This table presents the densities of states near the Fermi level of 9 crystals of three elements. The values were computed with TPSS using VASP. All calculations start from geometries that had been relaxed with LDA. Unlike the other columns, the mean atomic mass is determined by the formula alone and was not calculated.

| crystal | structure | mean atomic mass (u) | DOS within 0.2 eV of the Fermi level (states/eV per atom) |
|---|---|---|---|
| Si2GeC | Pmn2_1 | 35.2 | 0.13 |
| FeHSe2 | Pnnm | 53.7 | 0.29 |
| NbWO4 | Cmmm | 56.8 | 0.46 |
| GePb5C4 | R3m | 115.7 | 0.18 |
| CrFePd6 | I4mm | 93.3 | 0.89 |
| Cu3Ag3Pb2 | Pmm2 | 116.1 | 0.27 |
| Hg2AsBr | R3m | 139.0 | 0.14 |
| Si2Ge3C | Imm2 | 47.7 | 0.06 |
| Li2SeO | P6_3mc | 27.2 | 0.20 |

No clear relation between the density of states near the Fermi level and the mean atomic mass appears in this table.